Antimony-doped crystals that contain sulfur: calculated substitution energy, change in volume per atom and distance to the site's neighbours

We calculated the substitution energy, change in volume per atom and distance to the site's neighbours of 7 antimony-doped crystals that contain sulfur with rev-vdW-DF2 in VASP, and the table collects the results.

```
crystal	crystal structure	defect	substitution energy (eV)	change in volume (%)	mean distance to neighbours (Å)
WMoTeS3	P3m1	Sb-doped, cell of 24 atoms	4.360	3.98	2.5948
TiSn2S6	P-3m1	Sb-doped, cell of 36 atoms	0.908	0.18	2.6139
WMo3Te4S4	P3m1	Sb-doped, cell of 36 atoms	0.928	-0.36	2.7780
WS2	P6_3/mmc	Sb-doped, cell of 24 atoms	2.862	2.94	2.7877
WMoSeS3	R3m	Sb-doped, −1.5% biaxial strain in the (0001) plane, cell of 24 atoms	2.179	1.74	2.7968
W2Mo2Te3S5	P3m1	Sb-doped, cell of 36 atoms	0.913	-0.24	2.8027
NbWTeS3	P3m1	Sb-doped, +0.8% biaxial strain in the (0001) plane, cell of 24 atoms	1.095	-0.07	2.8258
```

The change in volume per atom and the substitution energy tend to rise together: a larger change in volume per atom usually means a higher substitution energy. Sb-doped TiSn2S6 and Sb-doped WMo3Te4S4 go against this tendency: Sb-doped TiSn2S6 has the larger change in volume per atom (0.18 % against -0.36 %), yet its substitution energy, 0.908 eV, is lower than that of Sb-doped WMo3Te4S4, 0.928 eV. Sb-doped WMoTeS3 has the highest substitution energy in the table, 4.360 eV, and Sb-doped TiSn2S6 the lowest, 0.908 eV. The defects considered are neutral. Atoms removed or added are exchanged with the pure elements.